## Calculated values: minimum direct gap and refractive index of crystals that contain hydrogen

This table covers 11 crystals that contain hydrogen. Their minimum direct gap and refractive index were obtained from calculations with PBEsol in VASP. Whether all of these crystals can be prepared is not shown by such calculations, and several exist only in theory.

```
crystal                    minimum direct gap (eV)  long-wavelength refractive index
KHS (Pmc2_1)                                   3.0                              1.51
MgZnFeH6 (F-43m)                               1.9                              2.64
LiHS (Pmc2_1)                                  3.3                              1.81
MgAgHBr2 (Pmmm)                                2.2                              2.25
CsSrH3 (cubic perovskite)                      2.5                              1.86
ZnH2SO5 (P-1)                                  4.4                              1.69
CsHClF (Ima2)                                  5.2                              1.54
LiTeH (Pmc2_1)                                 1.9                              2.07
LiH2ClO (Cmcm)                                 5.5                              1.66
MgH2 (Pa-3)                                    3.3                              2.19
Sr2OsH6 (Fm-3m)                                2.4                              2.10
```

As the minimum direct gap increases, the refractive index tends to decrease. ZnH2SO5 has a larger minimum direct gap than KHS (4.4 eV against 3.0 eV), yet its refractive index is higher, at 1.69 against 1.51.

The refractive index ranges from 1.51 for KHS to 2.64 for MgZnFeH6. The 3 crystals that contain magnesium have a mean refractive index of 2.36. For the others, the mean is 1.78.